The table lists 8 crystals that contain oxygen. For each one it gives the static permittivity, refractive index and mean nearest-neighbour distance. All values were calculated with SG4 in VASP.

```
crystal,static relative permittivity,long-wavelength refractive index,mean nearest-neighbour distance (Å)
SrAs2O6 (P-31m),10,1.871,1.926
Mg2Al3GaO8 (R-3m),9,1.802,1.932
Al3InO4 (Amm2),10,2.158,1.935
Mg2AlGa3O8 (R-3m),10,1.881,1.952
SrBiAsO6 (P312),12,2.042,1.968
SrSiO3 (cubic perovskite),19,1.997,1.979
SrBi2O6 (P-31m),12,2.095,2.170
BaZrO3 (cubic perovskite),71,2.222,2.264
```

At the top for refractive index stands BaZrO3, with 2.222. At the bottom stands Mg2Al3GaO8, with 1.802. There is a clear trend. A larger mean nearest-neighbour distance tends to come with a higher refractive index. A few crystals may break it. SrSiO3 and Al3InO4 go against the trend. The mean nearest-neighbour distance is 1.979 Å for SrSiO3 and 1.935 Å for Al3InO4. But the refractive index is 1.997 for SrSiO3 and 2.158 for Al3InO4, so it is lower for SrSiO3.